Calculated volume per atom and density of crystals that contain lanthanum

Calculations with BLYP in SIESTA 5.4.2 provide the volume per atom and density of the 9 crystals that contain lanthanum shown in the table below. The column of mean atomic mass is obtained from the formula of each crystal rather than from the calculations.

| crystal | mean atomic mass (u) | volume per atom (Å³) | density (g/cm³) |
|---|---|---|---|
| SrLa4PbO8 (Amm2) | 69.89 | 18.771 | 6.18 |
| La2PbO4 (Cmcm) | 78.43 | 19.142 | 6.80 |
| La3Sc (Imm2) | 115.42 | 36.092 | 5.31 |
| La2ZnPd (P4/mmm) | 112.41 | 27.145 | 6.88 |
| La3Co2 (R-3) | 106.92 | 26.525 | 6.69 |
| La2ZnAg (P4/mmm) | 112.77 | 28.637 | 6.54 |
| La2ZnPt (P4/mmm) | 134.57 | 26.913 | 8.30 |
| SrLa2O4 (Cmcm) | 61.35 | 18.425 | 5.53 |
| NaLaSn2O6 (I-42m) | 49.53 | 14.140 | 5.82 |

The volume per atom and the mean atomic mass rise together in most cases, though not in every pair of crystals. La2ZnAg departs from this tendency. Its volume per atom is larger than that of La2ZnPt (28.637 Å³ against 26.913 Å³), yet its mean atomic mass is lower (112.77 u against 134.57 u).

Within this set, the largest volume per atom belongs to La3Sc (36.092 Å³), while the smallest volume per atom is found for NaLaSn2O6 (14.140 Å³). The mean volume per atom is 17.620 Å³ among the 4 crystals that contain oxygen and 29.062 Å³ among those that do not. The densities obtained with BLYP are usually slightly too low, since the method tends to give slightly larger volumes than measured.